Crystals of space group P-31m and their calculated band gap and volume per atom

For 11 crystals of space group P-31m, the band gap and volume per atom given below were obtained from r2SCAN+rVV10 calculations performed with VASP.

| crystal | band gap (eV) | volume per atom (Å³) |
|---|---|---|
| TiPt2S6 | 0.92 | 19.67 |
| TiSn2S6 | 0.35 | 22.12 |
| GeSn2Se6 | 0.60 | 25.34 |
| PbSb2O6 | 2.47 | 14.52 |
| NiAs2O6 | 2.62 | 9.63 |
| NiSb2O6 | 1.87 | 11.25 |
| InSiTe3 | 0.64 | 31.40 |
| TlGeTe3 | 0.00 | 32.05 |
| PbAs2O6 | 2.91 | 12.60 |
| Hf2TiS6 | 0.83 | 21.30 |
| HgAs2O6 | 1.44 | 11.44 |

The volume per atom ranges from 9.63 Å³ for NiAs2O6 to 32.05 Å³ for TlGeTe3. As a rule, though not without exceptions, crystals whose volume per atom is larger have a smaller band gap.

An exception is PbSb2O6: its volume per atom (14.52 Å³) is larger than that of HgAs2O6 (11.44 Å³), yet its band gap (2.47 eV) is larger than that of HgAs2O6 (1.44 eV). InSiTe3 and TiSn2S6 likewise do not follow the tendency. With 31.40 Å³, the volume per atom of InSiTe3 is larger than the 22.12 Å³ of TiSn2S6, but its band gap (0.64 eV) is larger than that of TiSn2S6 (0.35 eV). The 5 crystals that contain oxygen have a mean volume per atom of 11.89 Å³, compared with 25.31 Å³ for the remainder.